This table holds the surface energy and mean nearest-neighbour distance of 6 films with (10-11) faces. The numbers come from EAM calculations run in LAMMPS 22 Jul 2025.

```
crystal        crystal structure    film  surface energy (J/m²)  mean nearest-neighbour distance (Å)
Re(10-11)                    hcp  10.5 Å                   2.50                                 2.71
Ag(10-11)               P6_3/mmc  11.4 Å                   0.68                                 2.86
Ru(10-11)                    hcp   8.2 Å                   2.98                                 2.64
FeNi(10-11)                 R-3m   4.3 Å                   1.75                                 2.46
AlNi(10-11)               P6/mmm   4.8 Å                   1.79                                 2.43
Al3Ni2(10-11)               R-3m   9.5 Å                   1.55                                 2.44
```

Knowing the mean nearest-neighbour distance of a crystal in this table does not help you guess its surface energy. Of all crystals in the table, Ag(10-11) has the largest mean nearest-neighbour distance (2.86 Å). AlNi(10-11) has the smallest mean nearest-neighbour distance (2.43 Å).